For 9 crystals of four elements we calculated the density of states near the Fermi level and Fermi velocity with PBE, using GPAW 26.7.0. The results are collected in the table below. Prior to these calculations, all structures were relaxed with PBEsol. The column for mean atomic mass requires no calculation, since it is fixed by the formula of each crystal.

| crystal | DOS within 0.2 eV of the Fermi level (states/eV per atom) | mean atomic mass (u) | mean Fermi velocity (×10⁵ m/s) |
|---|---|---|---|
| TiMoSnC (Pmm2) | 1.106 | 68.6 | 2.21 |
| MnNiPdPt (Pmmm) | 0.912 | 103.8 | 3.26 |
| TaCoRhRu (Pmmm) | 0.887 | 111.0 | 3.85 |
| AlCoNiRe (P4mm) | 0.777 | 82.7 | 2.67 |
| TaNbCN (P3m1) | 0.603 | 75.0 | 3.35 |
| HfCrCN (P4/mmm) | 0.443 | 64.1 | 4.02 |
| AlInSbP (Pmm2) | 0.366 | 73.6 | 9.43 |
| GaSbPN (P3m1) | 0.267 | 59.1 | 11.52 |
| CsGaSeO (Pmm2) | 0.205 | 74.4 | 3.38 |

The Fermi velocity broadly decreases as the density of states near the Fermi level increases across the table. The comparison of TaCoRhRu with TaNbCN runs counter to this trend. Although TaCoRhRu has the higher density of states near the Fermi level of the two (0.887 states/eV per atom against 0.603 states/eV per atom), its Fermi velocity is higher (3.85 ×10⁵ m/s against 3.35 ×10⁵ m/s). HfCrCN also departs from the trend when compared with CsGaSeO, as it combines a higher density of states near the Fermi level (0.443 states/eV per atom versus 0.205 states/eV per atom) with a higher Fermi velocity (4.02 ×10⁵ m/s versus 3.38 ×10⁵ m/s). The mean density of states near the Fermi level is 0.438 states/eV per atom for the 3 crystals that contain nitrogen and 0.709 states/eV per atom for those that do not. The highest density of states near the Fermi level in the table is that of TiMoSnC (1.106 states/eV per atom), and the lowest is that of CsGaSeO (0.205 states/eV per atom).